Mean nearest-neighbour distance and elastic constant C11 of crystals that contain molybdenum

Using the unnamed code and r2SCAN+rVV10, the mean nearest-neighbour distance and elastic constant C11 were calculated for 13 crystals that contain molybdenum, as listed in the table below.

| crystal | mean nearest-neighbour distance (Å) | C11 (GPa) |
|---|---|---|
| W3MoTe8 (P-6m2) | 2.7221 | 136.7 |
| MoTe2 (P6_3/mmc) | 2.7207 | 128.6 |
| AlRu2Mo (Heusler) | 2.6266 | 366.6 |
| MoTeSe (P6_3mc) | 2.5991 | 154.9 |
| MoSe2 (P6_3/mmc) | 2.5276 | 185.2 |
| MoTeS (R3m) | 2.5221 | 174.8 |
| Mo2TeSeS2 (R3m) | 2.4853 | 192.7 |
| WMoSe2S2 (P-6m2) | 2.4670 | 219.4 |
| WMoS4 (P-6m2) | 2.4050 | 244.2 |
| WMo3S8 (P-6m2) | 2.4042 | 238.2 |
| CrMoS4 (P-6m2) | 2.3450 | 225.0 |
| WMoO4 (P-6m2) | 2.0288 | 544.5 |
| MoB2 (P6_3/mmc) | 1.9338 | 604.2 |

The mean nearest-neighbour distance ranges from 1.9338 Å for MoB2 up to 2.7221 Å for W3MoTe8. As a rule, the elastic constant C11 goes down as the mean nearest-neighbour distance goes up, though not in every case. AlRu2Mo and Mo2TeSeS2 go against this: AlRu2Mo has a mean nearest-neighbour distance of 2.6266 Å and Mo2TeSeS2 one of 2.4853 Å, but the elastic constant C11 is 366.6 GPa for AlRu2Mo and 192.7 GPa for Mo2TeSeS2, so that of AlRu2Mo is higher. With a mean nearest-neighbour distance of 2.6266 Å, AlRu2Mo is very close to MoTeSe at 2.5991 Å. In elastic constant C11, however, the two are well apart, at 366.6 GPa and 154.9 GPa.